This table covers 6 crystals of space group Pmmm that contain platinum. Their Debye temperature, longitudinal speed of sound, maximum atomic spin moment and Young's modulus were obtained from calculations with PBEsol in VASP 6.6.1.

```
crystal,elastic Debye temperature (K),longitudinal speed of sound (km/s),max. spin moment of an atom (μB),Young's modulus (GPa)
FeCo2Pt,409.6,5.365,2.63,266.0
Fe2NiPt,408.2,5.329,2.69,262.1
TiAlCoPt,394.1,5.518,0.72,212.1
Fe2PdPt,389.6,5.174,2.86,257.9
FeCoPt2,367.7,4.912,2.92,282.4
FeNiPt2,361.3,4.871,2.93,274.0
```

The ranking by maximum atomic spin moment is the precise inverse of the ranking by longitudinal speed of sound for every crystal in the table. Of all entries, the largest maximum atomic spin moment belongs to FeNiPt2 (2.93 μB) and the smallest maximum atomic spin moment to TiAlCoPt (0.72 μB). The mean maximum atomic spin moment is 2.09 μB for the 3 crystals that contain cobalt and 2.83 μB for all other crystals in the table.